Crystals of space group Pm that contain phosphorus: calculated density, bulk modulus and mean nearest-neighbour distance

For 6 crystals of space group Pm that contain phosphorus, density, bulk modulus and mean nearest-neighbour distance were computed using PBE in VASP, and the results are collected below. Unlike the other columns, the mean atomic mass needs no calculation, only the formula.

```
crystal       density (g/cm³)  mean atomic mass (u)  bulk modulus (GPa)  mean nearest-neighbour distance (Å)
In4Sb2AsP               5.219                   101                43.6                                 2.69
AlIn3SbAs2P             4.873                    84                50.9                                 2.57
Al2Ga2Sb2AsP            4.322                    68                55.8                                 2.49
Ga4SbAsP2               4.689                    67                61.3                                 2.43
In4As2PN                5.452                    82                60.3                                 2.42
Al2Ga3InP6              3.596                    47                75.4                                 2.40
```

- The density ranges from 3.596 g/cm³ for Al2Ga3InP6 to 5.452 g/cm³ for In4As2PN.
- Sorting by mean atomic mass puts the crystals roughly, but not strictly, in order of rising density.
- Compare In4Sb2AsP with In4As2PN. The mean atomic mass of In4Sb2AsP is 101 u, that of In4As2PN 82 u, and yet the density of In4Sb2AsP (5.219 g/cm³) is lower than that of In4As2PN (5.452 g/cm³).
- In4Sb2AsP is less dense than In4As2PN although its atoms are heavier. They take up more room: 32.16 Å³ per atom against 24.90 Å³. Since density is mean atomic mass over volume per atom, that accounts for it.